Listed below are 9 crystals with the Heusler structure together with their minimum optical phonon frequency, transverse speed of sound, elastic constant C44 and volume per atom. The values come from HSE06 calculations performed in the unnamed plane-wave code.

| crystal | min. optical phonon at Γ (cm⁻¹) | transverse speed of sound (km/s) | C44 (GPa) | volume per atom (Å³) |
|---|---|---|---|---|
| V2FeW | 239.38 | 3.4 | 101 | 12.9 |
| V2FeMo | 236.60 | 3.9 | 98 | 12.7 |
| Al2CoNi | 214.58 | 4.1 | 126 | 11.9 |
| TaW2Mo | 174.97 | 2.7 | 104 | 16.2 |
| Ta2IrW | 141.19 | 2.7 | 135 | 16.3 |
| Al2NiCu | 138.76 | 3.4 | 115 | 12.4 |
| FeCo2Pb | 123.86 | 2.2 | 63 | 14.4 |
| Al2NiAg | 112.01 | 2.6 | 74 | 13.9 |
| MgScCu2 | 92.06 | 2.7 | 47 | 16.5 |

Crystals with a higher transverse speed of sound tend to have a smaller volume per atom, although the trend is not without exceptions. One departure concerns MgScCu2 and FeCo2Pb. The transverse speed of sound is 2.7 km/s for MgScCu2 and 2.2 km/s for FeCo2Pb, while the volume per atom is 16.5 Å³ and 14.4 Å³ respectively, so the volume per atom of MgScCu2 is larger despite the higher transverse speed of sound. The 3 crystals that contain nickel have a mean volume per atom of 12.7 Å³, compared with 14.8 Å³ for the others.